Mean nearest-neighbour distance, electron affinity and band gap for a set of sheets that contain bromine

Calculations with rev-vdW-DF2, carried out in VASP 6.6.1, give the mean nearest-neighbour distance, electron affinity and band gap of the 15 sheets that contain bromine listed below.

```
crystal                    form  mean nearest-neighbour distance (Å)  electron affinity (eV)  band gap (eV)
Cu2ReBr6           single layer                                 2.39                    5.42            0.3
CrBrO                  2 layers                                 2.14                    4.94            0.4
WBr2O2                 2 layers                                 2.09                    6.26            0.6
CdNi2Br6           single layer                                 2.57                    5.49            0.8
WMoBr4O4               2 layers                                 2.06                    6.00            0.9
MnZnBr4                2 layers                                 2.65                    4.77            1.3
CrBr3                  3 layers                                 2.50                    4.94            1.4
GaSBr              single layer                                 2.46                    5.14            1.4
AuBr                   4 layers                                 2.50                    4.07            1.4
NbS2Br2                2 layers                                 2.40                    4.22            1.5
SbBrO              single layer                                 2.55                    5.20            1.8
InBr               single layer                                 3.02                    2.67            2.5
PbBr2      parallel, Br over Br                                 3.06                    4.45            2.6
CdBr2                  5 layers                                 2.80                    4.63            2.7
Cd3Br4Cl2              2 layers                                 2.72                    4.45            3.0
```

Where the mean nearest-neighbour distance is larger, the band gap is mostly larger too. An exception to the tendency is found in CdNi2Br6 and NbS2Br2, where the mean nearest-neighbour distance is larger for CdNi2Br6 (2.57 Å versus 2.40 Å) while the band gap of CdNi2Br6 is smaller (0.8 eV versus 1.5 eV). Another counterexample is provided by Cu2ReBr6 and WMoBr4O4. With 2.39 Å, Cu2ReBr6 has a larger mean nearest-neighbour distance than WMoBr4O4, which has 2.06 Å, but the band gap of Cu2ReBr6, 0.3 eV, is smaller than that of WMoBr4O4, 0.9 eV. At one end of the range lies PbBr2, with a mean nearest-neighbour distance of 3.06 Å. At the other lies WMoBr4O4, with 2.06 Å.